### Calculated maximum atomic spin moments of crystals of four elements

The maximum atomic spin moments of 14 crystals of four elements were computed with VASP 6.6.1, using PBE+U, and are shown in the following table. The mean atomic mass in the table is not a result of the calculations. It follows directly from the formula.

```
crystal       structure  mean atomic mass (u)  max. spin moment of an atom (μB)
NaGdCu2F8          I422                    38                               6.8
Ca3GdCoO6          R-3c                    39                               6.8
Mn2InAsO6          Cmcm                    40                               4.6
Fe2SnBiO6            R3                    54                               4.2
FeNi2As2O9           P1                    33                               4.2
LiMnMo2O8          C2/c                    32                               3.9
CsHfFeF7           Cmcm                    50                               3.8
Ba3CrRhO6          R-3c                    60                               3.0
Rb3Ta3Co2O12      P-62m                    55                               2.9
ScNbCo2O6            R3                    35                               2.7
Li2CoSi2O6         C2/c                    20                               2.7
Co2Re6PbO18        R-3m                    64                               2.0
Rb4CdNi3F12        R-3m                    43                               1.8
Na2V3SeO8          R-3m                    29                               1.8
```

Knowing the maximum atomic spin moment of a crystal in this table tells little about its mean atomic mass.